**A table of crystals of four elements with their maximum atomic spin moment and degree of spin polarisation near the Fermi level**

For 11 crystals of four elements, the maximum atomic spin moment and degree of spin polarisation near the Fermi level were calculated with PBE, using FLEUR, and are collected in the table that follows. The crystal structures used here had previously been relaxed with LDA. The mean atomic mass requires no calculation of the kind described above, since it is fixed by the formula.

| crystal | max. spin moment of an atom (μB) | mean atomic mass (u) | degree of spin polarisation (%) |
|---|---|---|---|
| VCu2BrN2 (P-6m2) | 0.6 | 47.7 | 7.5 |
| Fe2CoNiB4 (Pm) | 0.6 | 34.1 | 61.8 |
| InCoCuPd (F-43m) | 1.0 | 85.9 | 65.2 |
| CsKMoF6 (F-43m) | 1.3 | 42.4 | 100.0 |
| Fe2CoNiB2 (Fmm2) | 1.6 | 41.8 | 24.7 |
| Mn2Al2SnPb (P4mm) | 1.8 | 81.6 | 58.6 |
| Fe2CoPtB2 (Fmm2) | 2.0 | 64.6 | 41.0 |
| FeCoNi4Pt2 (Pmmm) | 2.9 | 92.5 | 65.5 |
| MnFeCo3Pd3 (Pmmm) | 3.0 | 75.9 | 18.3 |
| LaMn2BiSb (P3m1) | 3.5 | 115.9 | 6.9 |
| Sm2YZn4Cd (R-3m) | 5.6 | 95.4 | 69.7 |

A larger maximum atomic spin moment is generally accompanied by a higher mean atomic mass in this table. One exception is Fe2CoPtB2. Its maximum atomic spin moment of 2.0 μB exceeds the 1.0 μB of InCoCuPd, while its mean atomic mass, at 64.6 u, is lower than that of InCoCuPd, at 85.9 u.